The table lists the elastic constant C44, mean nearest-neighbour distance and maximum zone-centre phonon frequency without LO shift of 13 crystals of space group P4/mmm that contain gallium, calculated with PET-OMat-S in UPET.

```
crystal    C44 (GPa)  mean nearest-neighbour distance (Å)  max. phonon at Γ, no LO shift (cm⁻¹)
MnGa2Ir           57                               2.6440                                217.47
V2GaNiN           90                               2.1026                                671.08
Al4GaCo5         133                               2.4729                                392.90
Ga2Co             49                               2.5064                                231.26
BaGa4Au3          20                               2.7748                                160.34
Mn3Zn2Ga          89                               2.6388                                243.41
BaGa4Ag3          12                               2.8202                                163.41
La2TiGaO6         57                               2.1248                                652.09
Ga2IrRu           80                               2.6194                                238.38
Ga2CuPt           45                               2.6824                                221.93
GaFe6Pt           94                               2.5714                                274.24
MnGa2Ru           53                               2.6166                                218.47
BaGa4Cu3          25                               2.6652                                188.64
```

A higher maximum zone-centre phonon frequency without LO shift is mostly accompanied by a higher elastic constant C44. For Ga2Co and MnGa2Ir the trend does not hold: Ga2Co has the higher maximum zone-centre phonon frequency without LO shift (231.26 cm⁻¹, 217.47 cm⁻¹ for MnGa2Ir), and its elastic constant C44 of 49 GPa is lower than the 57 GPa of MnGa2Ir. The elastic constant C44 of Al4GaCo5, 133 GPa, is the maximum of the set. The minimum, 12 GPa, belongs to BaGa4Ag3. Mean elastic constant C44: 19 GPa for the 3 crystals that contain barium, 75 GPa for the rest.